# Crystals that contain tantalum: calculated density of states near the Fermi level, mean nearest-neighbour distance and c-axis Drude plasma energy

The following table contains calculated density of states near the Fermi level, mean nearest-neighbour distance and c-axis Drude plasma energy for 10 crystals that contain tantalum. All calculations used r2SCAN and were run in the unnamed code.

| crystal | DOS within 0.2 eV of the Fermi level (states/eV per atom) | mean nearest-neighbour distance (Å) | c-axis Drude plasma energy (eV) |
|---|---|---|---|
| TiTaMo (I4mm) | 1.338 | 2.73 | 3.8 |
| HfTaNbRu3 (P4mm) | 0.782 | 2.72 | 4.5 |
| TaCuRhRu (P4mm) | 0.412 | 2.62 | 3.4 |
| TaCo2Ru (P4/mmm) | 0.893 | 2.62 | 5.6 |
| TiTaSi2 (R-3m) | 0.559 | 2.54 | 4.4 |
| TaAlCoCu (P4mm) | 0.575 | 2.51 | 3.0 |
| Zr2TaC3 (P-3m1) | 0.233 | 2.29 | 5.2 |
| Hf2TaC2N (P3m1) | 0.248 | 2.24 | 4.2 |
| TiTaNb2C2 (P3m1) | 0.609 | 2.18 | 3.4 |
| TiTa3N2 (P3m1) | 0.410 | 2.15 | 6.3 |

No clear relation between the density of states near the Fermi level and the c-axis Drude plasma energy is apparent in this table. Across the table, the c-axis Drude plasma energy is highest for TiTa3N2 (6.3 eV) and lowest for TaAlCoCu (3.0 eV).